## Calculated distance to the site's neighbours, density of states near the Fermi level and change in volume per atom for point defects in crystals that contain germanium

The table lists 8 point defects in crystals that contain germanium with their distance to the site's neighbours, density of states near the Fermi level and change in volume per atom. Every value comes from my PBEsol calculations in the unnamed plane-wave code.

| crystal | crystal structure | defect | mean distance to neighbours (Å) | DOS within 0.4 eV of the Fermi level (states/eV per atom) | change in volume (%) |
|---|---|---|---|---|---|
| Ge11Sn5 | Pmm2 | Sb-doped, cell of 32 atoms | 2.689 | 0.1 | 0.84 |
| Ge5Sn3 | Pm | 8.33% Sb | 2.726 | 0.2 | 0.80 |
| Ge | diamond | Ag-doped, cell of 32 atoms | 2.476 | 0.2 | 0.56 |
| BaMgAgGe2 | I-4m2 | Zn-doped, cell of 45 atoms | 2.683 | 0.3 | 0.07 |
| Pt2SiGe | Pm | 12.5% Sb | 2.772 | 0.3 | 1.73 |
| Hf5Ge3 | P6_3/mcm | 10% Ti | 2.737 | 0.5 | -1.84 |
| Hf3Ge2 | P4/mbm | Sc-doped, cell of 30 atoms | 2.781 | 0.6 | 0.24 |
| Zr6Co4Si5Ge | Cm | 16.7% V | 2.972 | 0.7 | -3.08 |

Where the change in volume per atom is larger, the density of states near the Fermi level is mostly lower. An exception I noticed is Pt2SiGe with 12.5% Sb: its change in volume per atom of 1.73 % is above the 0.80 % of Ge5Sn3 with 8.33% Sb, but its density of states near the Fermi level, 0.3 states/eV per atom, is higher than the 0.2 states/eV per atom I get for Ge5Sn3 with 8.33% Sb. Of all the crystals here, Pt2SiGe with 12.5% Sb has the largest change in volume per atom, 1.73 %, and Zr6Co4Si5Ge with 16.7% V the smallest change in volume per atom, -3.08 %.